Below are 13 point defects in crystals that contain nitrogen with their outward shift of the neighbours, maximum shift of a host atom and defect formation energy, each calculated with MACE-MPA-0 using MACE 0.3.16.

| crystal | crystal structure | defect | mean outward shift of neighbours (Å) | max. shift of a host atom (Å) | defect formation energy (eV) |
|---|---|---|---|---|---|
| MgHg2N2 | P-3m1 | Hg vacancy, cell of 34 atoms | 0.19 | 0.21 | 0.876 |
| Y3Sc2AlN6 | P3m1 | N vacancy (site 1 of 6), cell of 35 atoms | 0.17 | 0.27 | 2.197 |
| Sc2GaIn2N5 | R3m | In vacancy (site 2 of 2), cell of 29 atoms | 0.15 | 0.17 | 1.555 |
| YScInN3 | P3m1 | Y vacancy, cell of 23 atoms | 0.11 | 0.13 | 6.189 |
| ScAlN2 | P4/mmm | Sc-on-Al antisite, cell of 32 atoms | 0.08 | 0.09 | −2.272 |
| YSc2In2N5 | C2/m | In-on-Sc antisite, cell of 30 atoms | 0.05 | 0.07 | 4.368 |
| Ni3N | P6_322 | Ni vacancy, cell of 23 atoms | 0.04 | 0.07 | 0.744 |
| TaWN2 | Imm2 | W vacancy, cell of 31 atoms | 0.04 | 0.09 | −0.153 |
| HfTi3N4 | C2/m | Hf-on-Ti antisite (site 1 of 2), cell of 32 atoms | 0.03 | 0.06 | −0.014 |
| Nb4CN2 | I-4m2 | Nb vacancy (5-fold site), cell of 34 atoms | 0.01 | 0.09 | 2.323 |
| Hf4C3N | Pm-3m | C-on-N antisite, cell of 32 atoms | −0.02 | 0.02 | 2.127 |
| ScAl2N3 | P6_3mc | N vacancy (next to 4 Al), cell of 47 atoms | −0.03 | 0.07 | 4.948 |
| Sc2InN3 | Immm | Sc-on-In antisite, +2.4% biaxial strain in the (001) plane, cell of 30 atoms | −0.05 | 0.08 | −4.617 |

At 0.19 Å, the outward shift of the neighbours of the Hg vacancy in MgHg2N2 is the largest in the table. The smallest outward shift of the neighbours belongs to the Sc-on-In antisite in Sc2InN3, with −0.05 Å. As a rule, the outward shift of the neighbours is larger where the maximum shift of a host atom is larger, with some exceptions. Compared with the In-on-Sc antisite in YSc2In2N5, the Nb vacancy in Nb4CN2 has a larger maximum shift of a host atom (0.09 Å against 0.07 Å) and still an outward shift of the neighbours that is smaller (0.01 Å against 0.05 Å).

These energies describe neutral defects. The pure elements serve as the source and sink for exchanged atoms.